Calculated change in volume per atom and distance to the site's neighbours of zirconium-doped crystals that contain oxygen

The table lists change in volume per atom and distance to the site's neighbours for 11 zirconium-doped crystals that contain oxygen, calculated with SevenNet-0 in SevenNet.

```
crystal,crystal structure,defect,change in volume (%),mean distance to neighbours (Å)
VO2,P4_2/mnm,"Zr-doped, cell of 24 atoms",3.39,2.1054
LaVO4,I4_1/amd,"Zr-doped, cell of 36 atoms",2.24,1.9752
Ta2O5,Cmmm,"Zr-doped, cell of 28 atoms",2.05,2.1068
TaNbO5,Pm,"Zr-doped, cell of 28 atoms",2.03,2.1051
TiSiO4,C2,"Zr-doped, cell of 36 atoms",1.48,1.9746
TiO,P-62m,"Zr-doped, cell of 36 atoms",1.44,2.1767
LiTaO3,R3c,"Zr-doped, cell of 40 atoms",1.19,2.1116
ScFe2BiO6,R3,"Zr-doped, cell of 40 atoms",0.92,2.1437
Ba2TaBiO6,R-3,"Zr-doped, cell of 40 atoms",0.68,2.1226
HfO2,P2_1/c,"Zr-doped, cell of 24 atoms",0.60,2.1788
CeO2,fluorite,"Zr-doped, cell of 24 atoms",-2.15,2.2796
```

Across the table, the distance to the site's neighbours ranges from 1.9746 Å for Zr-doped TiSiO4 to 2.2796 Å for Zr-doped CeO2. Crystals with a larger distance to the site's neighbours tend to have a smaller change in volume per atom. The tendency does not hold in every case. Compare Zr-doped VO2 and Zr-doped TiSiO4: the former has the larger distance to the site's neighbours (2.1054 Å against 1.9746 Å), but its change in volume per atom is larger (3.39 % against 1.48 %).